Listed here are 6 crystals of three elements together with their maximum atomic spin moment and extinction coefficient at 193 nm, each obtained from a PBEsol calculation in GPAW.

```
crystal,structure,max. spin moment of an atom (μB),extinction coefficient at 193 nm
Mn3TeO6,R-3,4.3,1.209
TiFeO3,R-3,3.5,1.202
Fe2CoGe,F-43m,2.6,1.724
Mn4Al5Co,P4/mmm,2.2,2.443
TiSnH6,Fm-3m,1.1,1.656
Ni6PtSn,P4/mmm,0.7,1.961
```

No crystal here exceeds Mn4Al5Co in extinction coefficient at 193 nm, and none falls below TiFeO3, whose value of 1.202 compares with 2.443 for Mn4Al5Co. Sorting the table by maximum atomic spin moment shows the extinction coefficient at 193 nm changing in the opposite direction in most cases, if not in all. Compare Mn3TeO6 with TiFeO3. The former has the larger maximum atomic spin moment, 4.3 μB against 3.5 μB, but its extinction coefficient at 193 nm is higher, 1.209 against 1.202.